# Calculated maximum zone-centre phonon frequency without LO shift and volume per atom for a set of crystals of three elements

Listed below are 8 crystals of three elements together with their maximum zone-centre phonon frequency without LO shift and volume per atom. These quantities were computed with SevenNet-0, and the calculations were run in SevenNet.

| crystal | structure | max. phonon at Γ, no LO shift (cm⁻¹) | volume per atom (Å³) |
|---|---|---|---|
| TiNb3N4 | P-6m2 | 621.2 | 10.85 |
| HfWO4 | P4/mmm | 566.4 | 10.92 |
| NaTaO3 | cubic perovskite | 553.0 | 12.63 |
| ReMoO6 | P4mm | 934.7 | 14.18 |
| CuRh2Mo2 | I4mm | 236.2 | 14.57 |
| Li3ZnSn | R3m | 311.7 | 17.00 |
| Zn2Ge2Pb | I4/mmm | 153.8 | 20.96 |
| InAu2Sb | P-6m2 | 105.6 | 23.78 |

A larger volume per atom is, for the most part, accompanied by a lower maximum zone-centre phonon frequency without LO shift. One deviation concerns ReMoO6 and HfWO4. The volume per atom is larger for ReMoO6, at 14.18 Å³ against 10.92 Å³, but the maximum zone-centre phonon frequency without LO shift of ReMoO6, 934.7 cm⁻¹, is higher than that of HfWO4, 566.4 cm⁻¹. Among the crystals in the table, ReMoO6 has the highest maximum zone-centre phonon frequency without LO shift, at 934.7 cm⁻¹, and InAu2Sb has the lowest maximum zone-centre phonon frequency without LO shift, at 105.6 cm⁻¹.